# Crystals of space group Pm-3n: shear modulus and lattice parameter a

Using SevenNet with SevenNet-l3i5, the shear modulus and lattice parameter a were calculated for 6 crystals of space group Pm-3n. The table shows the results.

| crystal | shear modulus (GPa) | a (Å) |
|---|---|---|
| V3Si | 53 | 4.71 |
| Mn3Ga | 72 | 4.54 |
| Fe3Si | 67 | 4.49 |
| Nb3Si | 84 | 5.13 |
| Mo3Si | 75 | 4.92 |
| Ta3Si | 93 | 5.11 |

A higher shear modulus mostly goes with a larger lattice parameter a in this table. Against this tendency, Mn3Ga has a higher shear modulus than V3Si (72 GPa against 53 GPa) and still a smaller lattice parameter a (4.54 Å against 4.71 Å).